For 10 crystals of four elements, the density of states near the Fermi level and Fermi velocity were calculated with AM05 using Elk 10.4.9. The results are collected in the following table. The geometries were not optimized with the present method. They had been relaxed with PBEsol in advance. Mean atomic masses are also listed. They follow from the formula of each crystal rather than from the calculations.

| crystal | structure | DOS within 0.2 eV of the Fermi level (states/eV per atom) | mean Fermi velocity (×10⁵ m/s) | mean atomic mass (u) |
|---|---|---|---|---|
| HfTaCN | P3m1 | 0.2 | 5.020 | 96.4 |
| NiPdPtRu | Pmmm | 1.5 | 2.859 | 115.3 |
| HfSnSO | P3m1 | 0.7 | 3.473 | 86.3 |
| ZrTaCN | P3m1 | 0.2 | 5.165 | 74.5 |
| AlGaSbN | P3m1 | 0.3 | 8.105 | 58.1 |
| AlNiCuRu | P4mm | 1.0 | 2.904 | 62.6 |
| TaMoCN | P3m1 | 0.4 | 3.317 | 75.7 |
| AlBSbAs | P3m1 | 0.2 | 5.547 | 58.6 |
| AlNiCuIr | P4mm | 0.7 | 3.093 | 85.4 |
| TiTaCN | P3m1 | 0.3 | 4.346 | 63.7 |

The crystals AlGaSbN and NiPdPtRu mark the two ends of the range in Fermi velocity, with 8.105 ×10⁵ m/s and 2.859 ×10⁵ m/s, respectively. Ordering the crystals by density of states near the Fermi level shows that the Fermi velocity mostly runs the other way. Those with a higher density of states near the Fermi level usually have a lower Fermi velocity. A counterexample is provided by AlGaSbN and HfTaCN. The former has the higher density of states near the Fermi level, 0.3 states/eV per atom as opposed to 0.2 states/eV per atom, but the higher Fermi velocity, 8.105 ×10⁵ m/s as opposed to 5.020 ×10⁵ m/s. A comparison of group means shows that the 3 crystals that contain nickel average 2.952 ×10⁵ m/s in Fermi velocity, and the others 4.996 ×10⁵ m/s. The sequence TiTaCN 4.346 ×10⁵ m/s, ZrTaCN 5.165 ×10⁵ m/s, HfTaCN 5.020 ×10⁵ m/s follows one element down its group while the other elements stay the same. Over this sequence the Fermi velocity changes direction rather than rising or falling throughout.